The table below lists the change in volume per atom and distance to the site's neighbours of 11 bismuth-doped crystals. I calculated all values with PBEsol in the unnamed code.

```
crystal        crystal structure                      defect  change in volume (%)  mean distance to neighbours (Å)
PtI2                         P-1  Bi-doped, cell of 36 atoms                  2.27                           3.0479
In2CuAgTe2Se2                 C2  Bi-doped, cell of 32 atoms                  0.29                           2.7898
Ca3SiO                      Imma  Bi-doped, cell of 40 atoms                  0.92                           3.3874
MgSe                 zinc blende  Bi-doped, cell of 54 atoms                  1.34                           2.8038
Ge7Sn                       P3m1  Bi-doped, cell of 32 atoms                  1.27                           2.7090
Co2CuS4                   spinel  Bi-doped, cell of 28 atoms                  6.30                           2.5538
Ti3Nb2CN4                     Cm  Bi-doped, cell of 30 atoms                  3.71                           2.3205
SiGe3                       P3m1  Bi-doped, cell of 48 atoms                  1.85                           2.6883
SrTiO3                    I4/mcm  Bi-doped, cell of 40 atoms                  3.71                           2.1417
Hf3N4                      I-43d  Bi-doped, cell of 28 atoms                  2.95                           2.4292
ZrSiO4                  I4_1/amd  Bi-doped, cell of 48 atoms                  3.67                           2.0348
```

If I sort the table by change in volume per atom, Bi-doped Co2CuS4 comes out on top at 6.30 % and Bi-doped In2CuAgTe2Se2 at the bottom at 0.29 %. I see a general tendency for the change in volume per atom to be smaller when the distance to the site's neighbours is larger. It is a tendency, not a law. The rule does not hold for Bi-doped PtI2 compared with Bi-doped Ge7Sn. Its distance to the site's neighbours is larger (3.0479 Å versus 2.7090 Å), but its change in volume per atom is larger (2.27 % versus 1.27 %).